**Volume per atom, net spin moment per atom and formation energy in a set of crystals of space group Fm-3m**

For 11 crystals of space group Fm-3m, the table lists the volume per atom, net spin moment per atom and formation energy as computed with PBE. I ran all calculations in VASP.

| crystal | volume per atom (Å³) | net moment per atom (μB) | formation energy (eV/atom) |
|---|---|---|---|
| Co15Ni8B6 | 9.7 | 0.752 | -0.158 |
| Ni21Sn2P6 | 11.8 | 0.000 | -0.419 |
| MgCo22C6 | 9.5 | 0.872 | 0.129 |
| Zn2AlFe20C6 | 10.0 | 1.299 | 0.020 |
| AlFe3 | 11.8 | 1.495 | -0.198 |
| Mg6Mn16SiGe6 | 14.6 | 1.393 | -0.071 |
| Al3Co20B6 | 9.8 | 0.619 | -0.287 |
| Sc11Fe3Ir | 19.3 | 0.000 | -0.208 |
| V2Ni21B6 | 9.8 | 0.000 | -0.276 |
| Nb6Mn16Ge7 | 13.4 | 0.306 | -0.157 |
| Ti6Ga16Ni6Pt | 14.7 | 0.000 | -0.442 |

I find the highest formation energy for MgCo22C6 and the lowest for Ti6Ga16Ni6Pt, at 0.129 eV/atom and -0.442 eV/atom respectively. Crystals with a higher formation energy tend to have a larger net spin moment per atom as well. An exception is found for MgCo22C6 and AlFe3: the formation energy of MgCo22C6 is higher (0.129 eV/atom against -0.198 eV/atom), yet its net spin moment per atom is smaller (0.872 μB against 1.495 μB). The tendency fails as well for Sc11Fe3Ir against Al3Co20B6: the formation energy is higher for Sc11Fe3Ir (-0.208 eV/atom vs. -0.287 eV/atom), but the net spin moment per atom of Sc11Fe3Ir is smaller (0.000 μB vs. 0.619 μB). Among the crystals, 4 contain nickel. Their mean formation energy is -0.324 eV/atom, compared with -0.110 eV/atom for the others.

With PBE, calculated volumes generally come out slightly above measurement, which makes the densities slightly too low. Calculations of this type leave open whether each crystal can be made. Several of them are known only on paper.